**Crystals that contain vanadium compared by density of states near the Fermi level and maximum atomic spin moment**

The table below lists the density of states near the Fermi level and maximum atomic spin moment of 11 crystals that contain vanadium, calculated with r2SCAN in GPAW. The geometries entering these calculations come from a prior relaxation with PBEsol.

```json
[
  {"crystal": "Sr2TiVTe6", "structure": "P-3m1", "DOS within 0.2 eV of the Fermi level (states/eV per atom)": 0.83, "max. spin moment of an atom (μB)": 1.8},
  {"crystal": "Ca3VAs2C", "structure": "P-6m2", "DOS within 0.2 eV of the Fermi level (states/eV per atom)": 0.49, "max. spin moment of an atom (μB)": 2.0},
  {"crystal": "VNiSi", "structure": "half-Heusler", "DOS within 0.2 eV of the Fermi level (states/eV per atom)": 1.11, "max. spin moment of an atom (μB)": 0.9},
  {"crystal": "VPd3", "structure": "Cu3Au type", "DOS within 0.2 eV of the Fermi level (states/eV per atom)": 0.81, "max. spin moment of an atom (μB)": 1.6},
  {"crystal": "V2SbTe", "structure": "P-6m2", "DOS within 0.2 eV of the Fermi level (states/eV per atom)": 0.56, "max. spin moment of an atom (μB)": 1.9},
  {"crystal": "KVTl2F6", "structure": "Fm-3m", "DOS within 0.2 eV of the Fermi level (states/eV per atom)": 0.75, "max. spin moment of an atom (μB)": 1.8},
  {"crystal": "VMnBiAs", "structure": "P3m1", "DOS within 0.2 eV of the Fermi level (states/eV per atom)": 0.64, "max. spin moment of an atom (μB)": 3.3},
  {"crystal": "VPt3", "structure": "Cu3Au type", "DOS within 0.2 eV of the Fermi level (states/eV per atom)": 0.90, "max. spin moment of an atom (μB)": 1.6},
  {"crystal": "HfV", "structure": "WC type", "DOS within 0.2 eV of the Fermi level (states/eV per atom)": 1.15, "max. spin moment of an atom (μB)": 1.4},
  {"crystal": "LiVTe2", "structure": "R-3m", "DOS within 0.2 eV of the Fermi level (states/eV per atom)": 0.82, "max. spin moment of an atom (μB)": 2.1},
  {"crystal": "VPbH8", "structure": "Amm2", "DOS within 0.2 eV of the Fermi level (states/eV per atom)": 0.22, "max. spin moment of an atom (μB)": 2.5}
]
```

In most cases, a crystal with a higher density of states near the Fermi level has a smaller maximum atomic spin moment, though this should be read as a tendency rather than a strict rule. Looking closely, Sr2TiVTe6 and VPd3 do not fit the pattern. The density of states near the Fermi level is 0.83 states/eV per atom for Sr2TiVTe6 and 0.81 states/eV per atom for VPd3, while the maximum atomic spin moment is 1.8 μB for Sr2TiVTe6 and 1.6 μB for VPd3, so the maximum atomic spin moment of Sr2TiVTe6 is larger. Another case of this kind is VMnBiAs set beside Ca3VAs2C: the density of states near the Fermi level of VMnBiAs is higher (0.64 states/eV per atom versus 0.49 states/eV per atom), whereas its maximum atomic spin moment is larger, 3.3 μB against 2.0 μB for Ca3VAs2C.